### Crystals that contain tin, calculated density of states near the Fermi level and Fermi velocity

This page collects calculated density of states near the Fermi level and Fermi velocity for 7 crystals that contain tin. The calculations used PBE in ABINIT 10.8.3. All calculations start from structures relaxed with PBEsol. Mean atomic masses were not calculated. They were taken from the formulas.

```
crystal,mean atomic mass (u),DOS within 0.2 eV of the Fermi level (states/eV per atom),mean Fermi velocity (×10⁵ m/s)
LiAg2Sn (Heusler),85.3,0.228,12.2
SiGeSn2 (Cm),84.5,0.370,9.3
PtSn2 (fluorite),144.2,0.333,9.1
CuSn3 (Cu3Au type),104.9,0.441,8.5
GeSnCS (R3m),58.9,0.274,7.1
GeSn2C (Cm),80.5,0.434,6.1
GeSnPb2 (P3m1),151.4,0.599,5.9
```

Where the density of states near the Fermi level is higher, the Fermi velocity is usually lower. SiGeSn2 breaks the pattern when set beside GeSnCS. Its density of states near the Fermi level is higher (0.370 states/eV per atom against 0.274 states/eV per atom). Its Fermi velocity, however, is higher (9.3 ×10⁵ m/s against 7.1 ×10⁵ m/s). GeSnPb2 has the highest density of states near the Fermi level here (0.599 states/eV per atom). LiAg2Sn has the lowest (0.228 states/eV per atom).